**Computed maximum atomic spin moments of crystals of three elements**

For 15 crystals of three elements, we calculated maximum atomic spin moments with LDA as implemented in Quantum ESPRESSO, and the results are collected below. For the structures, we relied on a prior relaxation with PBEsol. The formula alone gives the mean atomic mass, so that column does not depend on the calculations.

| crystal | mean atomic mass (u) | max. spin moment of an atom (μB) |
|---|---|---|
| FeCoPt (P3m1) | 103 | 2.65 |
| MnCoNi (I4mm) | 58 | 1.87 |
| MnFeCo (P3m1) | 57 | 0.00 |
| CoNiPt (Imm2) | 104 | 1.86 |
| MnSbO3 (P6_3/mmc) | 45 | 3.04 |
| Li2FeO2 (P-3m1) | 20 | 3.38 |
| Ni2PdPt2 (Cm) | 123 | 0.72 |
| CoHg5O6 (P3m1) | 96 | 2.40 |
| CoNi6Pt (Pmm2) | 76 | 1.88 |
| RuWO5 (I4mm) | 52 | 0.00 |
| MnFe2Co (P4/mmm) | 56 | 0.00 |
| TiVO4 (P-42_1m) | 27 | 0.71 |
| Ti3VO8 (C2/m) | 27 | 0.63 |
| TiCoGe (P31m) | 60 | 0.00 |
| FePdB2 (Imma) | 46 | 0.75 |

The mean atomic mass hardly separates MnCoNi (58 u) from MnFeCo (57 u), while the maximum atomic spin moment does: 1.87 μB for MnCoNi, 0.00 μB for MnFeCo. For these crystals, the maximum atomic spin moment does not follow the mean atomic mass in any consistent way. A mean maximum atomic spin moment of 0.45 μB holds for the 3 crystals that contain titanium, while the rest average 1.55 μB.